# Results for point defects in crystals that contain oxygen: maximum shift of a host atom and outward shift of the neighbours

For each of 15 point defects in crystals that contain oxygen, the table lists the maximum shift of a host atom and outward shift of the neighbours. These are computed values, obtained with MACE-MPA-0 as implemented in MACE.

| crystal | crystal structure | defect | max. shift of a host atom (Å) | mean outward shift of neighbours (Å) |
|---|---|---|---|---|
| TiVO4 | Cmmm | O vacancy (next to 2 Ti and 1 V), cell of 23 atoms | 0.34 | 0.28 |
| Si3SnO8 | Cmmm | Si vacancy (site 2 of 2), cell of 23 atoms | 0.16 | 0.11 |
| ScZnGaO4 | R3m | Zn vacancy, cell of 27 atoms | 0.23 | 0.21 |
| InCuO2 | P6_3/mmc | Cu vacancy, cell of 31 atoms | 0.08 | 0.08 |
| Y2ScAlO6 | R-3 | Sc vacancy, cell of 39 atoms | 0.41 | 0.10 |
| SrTiO3 | cubic perovskite | Sr-on-Ti antisite, cell of 40 atoms | 0.18 | 0.18 |
| InGaZnO4 | R3m | Ga-on-In antisite, cell of 28 atoms | 0.12 | -0.12 |
| Zr3HfO8 | I-42m | Zr vacancy (site 1 of 2), cell of 23 atoms | 0.32 | 0.30 |
| MgZnW2O8 | P2 | Mg-on-W antisite (site 1 of 2), cell of 24 atoms | 0.18 | 0.12 |
| Li14P2N6O3 | P-3 | Li vacancy (9-fold site), cell of 24 atoms | 0.36 | -0.06 |
| SiO2 | rutile | Si vacancy, cell of 23 atoms | 0.15 | 0.11 |
| CdH2O2 | – | O vacancy, sheet, cell of 34 atoms | 1.31 | -1.31 |
| Li2TiO3 | C2/c | Li vacancy (site 2 of 2), cell of 35 atoms | 0.18 | 0.05 |
| Ba2ZrTiO6 | P4mm | O vacancy (next to 2 Zr), cell of 29 atoms | 0.09 | 0.05 |
| Mg5ZnO6 | C2/m | O vacancy (next to 6 Mg), cell of 23 atoms | 0.02 | 0.01 |

No crystal in the table exceeds the outward shift of the neighbours of the Zr vacancy in Zr3HfO8, which is 0.30 Å, and none falls below that of the O vacancy in CdH2O2, which is -1.31 Å. We see no clear connection between the outward shift of the neighbours and the maximum shift of a host atom of these crystals.